## Calculated maximum zone-centre phonon frequency without LO shift, volume per atom and band gap of crystals that contain oxygen

We calculated the maximum zone-centre phonon frequency without LO shift, volume per atom and band gap for 7 crystals that contain oxygen with HSEsol in the unnamed code. The results are given in the table. The mean atomic mass needed no calculation of the kind described above, since it followed from the formula alone. The calculations said nothing about whether every one of these crystals can be synthesised. Some are known only as predictions.

```
crystal            max. phonon at Γ, no LO shift (cm⁻¹)  volume per atom (Å³)  band gap (eV)  mean atomic mass (u)
LaLuO3 (Pnma)                                     647.0                14.304           6.30                  72.4
InAgO2 (R-3m)                                     637.9                14.346           1.64                  63.7
Ba2ScRuO6 (Fm-3m)                                 804.0                12.999           1.73                  51.7
Sr2ScRuO6 (Fm-3m)                                 872.9                12.320           1.69                  41.7
Ca2ScRuO6 (Fm-3m)                                 916.2                11.917           1.64                  32.2
AlCuO2 (P6_3/mmc)                                 886.7                 9.730           3.61                  30.6
ZrSiO4 (I4_1/amd)                                1037.2                10.695           6.54                  30.6
```

Crystals with a higher maximum zone-centre phonon frequency without LO shift mostly had a lower mean atomic mass, though the tendency was not strict. For LaLuO3 compared with InAgO2, the tendency was reversed. The maximum zone-centre phonon frequency without LO shift was 647.0 cm⁻¹ against 637.9 cm⁻¹, while the mean atomic mass was 72.4 u against 63.7 u, so LaLuO3 had the higher maximum zone-centre phonon frequency without LO shift and still the higher mean atomic mass. With only one element exchanged for its heavier group partner at each step, the maximum zone-centre phonon frequency without LO shift went down every time: Ca2ScRuO6 916.2 cm⁻¹, Sr2ScRuO6 872.9 cm⁻¹, Ba2ScRuO6 804.0 cm⁻¹.